Here we collect calculated bulk modulus, elastic constant C44 and formation energy for 19 crystals of space group I-4m2. The calculations used PET-OMAD-S and were run in UPET 0.3.1. A word of caution: calculations like these cannot show whether all of these crystals can be made, and a few of them exist only on paper.

| crystal | bulk modulus (GPa) | C44 (GPa) | formation energy (eV/atom) |
|---|---|---|---|
| GaIn2Sb3 | 44.17 | 29.79 | -0.0799 |
| NbAl2Ru | 167.33 | 47.69 | -0.3546 |
| GaIn4SbAs4 | 52.23 | 31.82 | -0.1698 |
| Hg5TeSe4 | 47.33 | 18.27 | -0.1824 |
| AlGa2As3 | 64.68 | 48.36 | -0.3483 |
| Mg2ZnTe3 | 38.63 | 18.43 | -0.6732 |
| Cd5Se4S | 52.82 | 21.73 | -0.5760 |
| ZnCd2Se3 | 54.60 | 26.04 | -0.5901 |
| AlGa2In2P5 | 73.27 | 47.49 | -0.3354 |
| MgHg2S3 | 57.23 | 23.75 | -0.5959 |
| Al2GaN3 | 190.29 | 154.81 | -1.1834 |
| AlGa2N3 | 185.42 | 145.27 | -0.8954 |
| AlIn2Sb2As | 48.53 | 31.49 | -0.1209 |
| BaMgGa3 | 42.21 | 35.69 | -0.3956 |
| Al2InP3 | 76.57 | 46.64 | -0.4354 |
| AlGa2P3 | 79.85 | 57.06 | -0.4556 |
| BaGaCuP2 | 61.28 | 21.35 | -0.6196 |
| Mg2HgTe2Se | 39.22 | 16.63 | -0.6996 |
| In3Sb2As | 45.53 | 29.31 | -0.1021 |

The bulk modulus and the elastic constant C44 tend to go together in this table: a higher bulk modulus usually comes with a higher elastic constant C44. BaGaCuP2 and BaMgGa3 go against this trend. BaGaCuP2 has the higher bulk modulus of the two (61.28 GPa against 42.21 GPa), yet its elastic constant C44 (21.35 GPa) is lower than that of BaMgGa3 (35.69 GPa). The 8 crystals that contain aluminium have a mean bulk modulus of 110.74 GPa, compared with 48.66 GPa for the others. Al2GaN3 has the highest bulk modulus in the table (190.29 GPa), and Mg2ZnTe3 the lowest (38.63 GPa). For AlGa2N3 185.42 GPa, AlGa2P3 79.85 GPa, AlGa2As3 64.68 GPa, where one element moves down its group and the rest is unchanged, the bulk modulus decreases with each step.